We run GPAW with PBEsol on 9 crystals of space group R32 and report their calculated minimum direct gap, effective hole mass and effective electron mass in the table. Unlike the other columns, the mean atomic mass depends only on the formula.

```
crystal    minimum direct gap (eV)  mean atomic mass (u)  hole mass (mₑ)  electron mass (mₑ)
BaHfBi2O6                     0.55                    83            0.46               0.540
YAlSe3                        1.17                    71            0.52               0.643
MgHfAl2O6                     3.72                    35            0.80               0.485
ScAl2BiO6                     2.45                    40            1.18               0.466
ZrAl2PbO6                     2.73                    45            1.22               1.285
ScInO3                        3.09                    42            1.36               0.350
Al7Te10                       1.44                    86            2.52               0.779
KBe2BO3F2                     6.21                    17            2.70               0.649
Sc2SnPbO6                     1.27                    51            3.11               1.655
```

Where the mean atomic mass is higher, the minimum direct gap is usually smaller. Al7Te10 and YAlSe3 run against this tendency: Al7Te10 has the higher mean atomic mass of the two (86 u against 71 u), yet its minimum direct gap, 1.44 eV, is larger than that of YAlSe3, 1.17 eV. The table places KBe2BO3F2 at the top in minimum direct gap, with 6.21 eV, and BaHfBi2O6 at the bottom, with 0.55 eV.